We calculated the density and volume per atom of 8 crystals of space group P-3m1. The method was PBE+D3(BJ), and the program was the unnamed code. The results fill the table below. The mean atomic mass is not a calculated result. It follows directly from each formula.

| crystal | mean atomic mass (u) | density (g/cm³) | volume per atom (Å³) |
|---|---|---|---|
| HfWS4 | 81.76 | 7.04 | 19.30 |
| ZrSeS | 67.42 | 4.86 | 23.04 |
| Ti2Te3Se | 92.92 | 6.22 | 24.80 |
| Ga2SeS2 | 56.51 | 4.17 | 22.49 |
| LiTi3S6 | 34.29 | 3.38 | 16.83 |
| Ti3Se4S2 | 58.18 | 4.90 | 19.72 |
| Bi2Te | 181.85 | 9.02 | 33.48 |
| V2Te3Se | 93.94 | 6.86 | 22.75 |

The volume per atom ranges from 16.83 Å³ for LiTi3S6 up to 33.48 Å³ for Bi2Te. Crystals with a higher mean atomic mass mostly have a larger volume per atom as well. The rule is not strict, though. HfWS4 and Ga2SeS2 go against the trend. The mean atomic mass is 81.76 u for HfWS4 and 56.51 u for Ga2SeS2. But the volume per atom is 19.30 Å³ for HfWS4 and 22.49 Å³ for Ga2SeS2, so it is smaller for HfWS4. Split the table in two. The 5 crystals that contain sulfur average 20.28 Å³ in volume per atom, the rest 27.01 Å³.